Runs with HSE06 in the unnamed plane-wave code give the change in volume per atom and gap between filled and empty levels of 11 point defects in crystals that contain oxygen shown below.

| crystal | crystal structure | defect | change in volume (%) | gap between filled and empty levels (eV) |
|---|---|---|---|---|
| KNbO3 | Amm2 | Sr-doped, cell of 30 atoms | −2.3 | 0.00 |
| Ca3SiO | Imma | 8.33% S | 2.9 | 0.73 |
| In2O3 | R-3c | Au-doped, cell of 30 atoms | 0.2 | 1.54 |
| Al4CO4 | Cmc2_1 | 3.12% Pb | 1.2 | 1.68 |
| Cd2SnO4 | Pbam | Ag-doped, cell of 28 atoms | 0.2 | 1.71 |
| SrAl4O7 | C2/c | P-doped, cell of 24 atoms | 3.7 | 1.85 |
| SiO2 | I-42d | Ge-doped, cell of 24 atoms | 3.4 | 2.15 |
| LiC2O2 | C2/m | Si-doped, cell of 50 atoms | 1.6 | 3.01 |
| LiNbO3 | R3c | 7.14% Cu | 0.6 | 3.03 |
| TaGaO4 | P2/c | 12.5% S | 11.0 | 3.04 |
| Li2O | Pnma | Se-doped, cell of 48 atoms | 7.9 | 6.50 |

- The gap between filled and empty levels is largest for Se-doped Li2O, at 6.50 eV, and smallest for Sr-doped KNbO3, at 0.00 eV.
- A larger change in volume per atom mostly goes with a larger gap between filled and empty levels.
- Not every pair follows the rule. The change in volume per atom of Ca3SiO with 8.33% S is larger than that of Ag-doped Cd2SnO4, 2.9 % against 0.2 %, yet its gap between filled and empty levels, 0.73 eV, is smaller than that of Ag-doped Cd2SnO4, 1.71 eV.